Calculated density of states near the Fermi level and surface energy of films that contain niobium

This table holds calculated density of states near the Fermi level and surface energy for 14 films that contain niobium, obtained with PBE in GPAW 26.7.0.

| crystal | crystal structure | film | DOS within 0.2 eV of the Fermi level (states/eV per atom) | surface energy (J/m²) |
|---|---|---|---|---|
| Nb2WCN2(010) | Amm2 | 4.4 Å | 0.875 | 2.980 |
| Ta2NbC3(001) | Immm | 19.0 Å | 0.384 | 3.335 |
| NbVN2(11-20) | P-6m2 | 5.7 Å | 0.746 | 2.741 |
| NbMnGe4(100) | C2/m | 12.6 Å | 0.571 | 0.881 |
| NbMoSi4(100) | Cmmm | 9.2 Å | 0.626 | 2.022 |
| Nb3Mo4(100) | C2/m | 10.1 Å | 1.036 | 3.077 |
| NbMo(110) | CsCl type | 13.7 Å | 0.827 | 2.594 |
| Ti3NbN4(100) | I4/mmm | 4.3 Å | 0.525 | 1.234 |
| NbAlRu2(110) | P4/mmm | 6.6 Å | 0.796 | 2.276 |
| NbW2Mo2(100) | C2/m | 13.1 Å | 0.689 | 3.387 |
| TaNbC2(11-20) | P-6m2 | 4.6 Å | 0.598 | 2.497 |
| Nb3Ga2(100) | P4/mbm | 3.5 Å | 1.012 | 2.307 |
| NbV(010) | Cmmm | 18.6 Å | 1.509 | 2.087 |
| TaNbC(11-20) | P3m1 | 6.3 Å | 0.945 | 3.323 |

Across the table, the density of states near the Fermi level gave no clear indication of the surface energy. At the top of the range in surface energy stood NbW2Mo2(100) with 3.387 J/m², and at the bottom NbMnGe4(100) with 0.881 J/m².